This table covers 20 crystals of space group P6_3/mmc. For each, it gives the volume per atom and density. We calculated them with BLYP in the unnamed plane-wave code.

<table>
<tr><th>crystal</th><th>volume per atom (Å³)</th><th>density (g/cm³)</th></tr>
<tr><td>Rb</td><td>95.6</td><td>1.48</td></tr>
<tr><td>K</td><td>75.9</td><td>0.86</td></tr>
<tr><td>Ba</td><td>67.1</td><td>3.40</td></tr>
<tr><td>Sr</td><td>56.4</td><td>2.58</td></tr>
<tr><td>Na</td><td>37.4</td><td>1.02</td></tr>
<tr><td>Pb</td><td>34.8</td><td>9.89</td></tr>
<tr><td>Bi</td><td>34.4</td><td>10.09</td></tr>
<tr><td>Y</td><td>33.5</td><td>4.41</td></tr>
<tr><td>Sc</td><td>25.1</td><td>2.98</td></tr>
<tr><td>Zr</td><td>24.2</td><td>6.26</td></tr>
<tr><td>Mg</td><td>23.5</td><td>1.72</td></tr>
<tr><td>As</td><td>21.7</td><td>5.74</td></tr>
<tr><td>Ta</td><td>19.4</td><td>15.50</td></tr>
<tr><td>Pt</td><td>16.7</td><td>19.38</td></tr>
<tr><td>Ir</td><td>15.3</td><td>20.87</td></tr>
<tr><td>Os</td><td>15.0</td><td>21.10</td></tr>
<tr><td>Rh</td><td>14.9</td><td>11.49</td></tr>
<tr><td>Mn</td><td>11.2</td><td>8.14</td></tr>
<tr><td>Fe</td><td>10.9</td><td>8.51</td></tr>
<tr><td>Co</td><td>10.8</td><td>9.05</td></tr>
</table>

The volume per atom is largest for Rb, at 95.6 Å³. It is smallest for Co, at 10.8 Å³. There is an inverse trend between the density and the volume per atom. Crystals with a higher density mostly show a smaller volume per atom. An exception is Pb. Its density of 9.89 g/cm³ is higher than the 1.72 g/cm³ of Mg. Its volume per atom of 34.8 Å³ is larger than the 23.5 Å³ of Mg. Pb is denser than Mg, although its volume per atom is larger. The reason is that its atoms are heavier on average: 207.20 u against 24.30 u.